Here are 18 point defects in crystals that contain lanthanum. For each I give the substitution energy and maximum gap near the Fermi level as I calculated them at the PBE level with VASP.

```
crystal      crystal structure                                                               defect  substitution energy (eV)  max. gap near the Fermi level (eV)
LaClO                   P4/nmm                                            S-doped, cell of 24 atoms                       3.0                                 3.1
LaTaO4                  Cmc2_1                                            N-doped, cell of 24 atoms                       5.6                                 2.1
La2O3                    P-3m1                                            F-doped, cell of 30 atoms                       0.9                                 3.9
LaYGeO5                     Pc                                           As-doped, cell of 32 atoms                       5.5                                 1.7
LaSc2AlO6                   R3                                           Ga-doped, cell of 40 atoms                       2.7                                 4.1
LaLuO3                    P3m1                                           Sc-doped, cell of 30 atoms                       0.6                                 4.0
La2SeO2                  P-3m1                                            S-doped, cell of 30 atoms                      -0.3                                 2.4
LaTi2TaO8                I-4m2                                           Ga-doped, cell of 36 atoms                       5.8                                 2.7
La2Ti2O7                 Fd-3m                                           Ce-doped, cell of 44 atoms                       0.3                                 2.8
Cs3La3Si2I4                 Cc                                           Ba-doped, cell of 24 atoms                       0.0                                 0.5
La2AlGaO6                  R-3                                           Hg-doped, cell of 40 atoms                       6.6                                 3.4
LaAgO2                    R-3m                                           Ba-doped, cell of 28 atoms                       3.8                                 2.9
LaCuSeO                 P4/nmm                                            S-doped, cell of 32 atoms                      -0.1                                 1.6
La4Y2O9                   P3m1                                           Hf-doped, cell of 45 atoms                       1.0                                 2.9
LaZnPO                  P4/nmm  Bi-doped, −2.4% biaxial strain in the (001) plane, cell of 32 atoms                       4.0                                 0.3
NaLaSeO                    R3m                                           Cl-doped, cell of 52 atoms                       0.2                                 2.0
LaY4N5                    R-3m                                           Se-doped, cell of 30 atoms                       0.5                                 0.3
Ba2LaNbO6                 C2/m                                            F-doped, cell of 30 atoms                       0.2                                 3.3
```

I get the highest substitution energy for Hg-doped La2AlGaO6 (6.6 eV) and the lowest substitution energy for S-doped La2SeO2 (-0.3 eV). I looked for a trend between maximum gap near the Fermi level and substitution energy, but the values look scattered. For the 3 crystals that contain selenium I get a mean substitution energy of -0.1 eV, against 2.7 eV for all the others.